Minimum direct gaps for crystals that contain titanium

This page gathers minimum direct gaps for 13 crystals that contain titanium. None of these numbers are measured. They come from PBE0 calculations run in VASP. Before running these calculations, we relaxed all structures with PBEsol. The mean atomic mass in the table is not a calculated result. It follows directly from the formula.

| crystal | structure | minimum direct gap (eV) | mean atomic mass (u) |
|---|---|---|---|
| CdTiO3 | Imma | 4.2 | 41.65 |
| HfTiO4 | P2_1/m | 6.0 | 48.39 |
| Mg3Ti2O7 | Cmc2_1 | 5.3 | 23.39 |
| TiO2 | P3_121 | 5.9 | 26.62 |
| Sr2TiSnO6 | Fm-3m | 5.6 | 43.78 |
| PbTiO3 | Amm2 | 4.2 | 60.61 |
| TiO2 | I4_1/amd | 4.7 | 26.62 |
| CaLa2TiO6 | P2_1/c | 5.8 | 46.18 |
| SrTiO3 | I4/mcm | 4.2 | 36.70 |
| TiZnO3 | R-3c | 4.8 | 32.25 |
| TiSiO4 | I-4 | 6.9 | 23.32 |
| Ba2HfTiO6 | Pmm2 | 4.9 | 59.70 |
| TiO2 | P4_2/mnm | 4.1 | 26.62 |

The largest minimum direct gap in the table belongs to TiSiO4 (6.9 eV). The smallest minimum direct gap belongs to TiO2 (P4_2/mnm) (4.1 eV). We do not see any clear link between mean atomic mass and minimum direct gap for these crystals. Mg3Ti2O7 and TiSiO4 almost match in mean atomic mass, at 23.39 u and 23.32 u, but differ clearly in minimum direct gap, at 5.3 eV and 6.9 eV.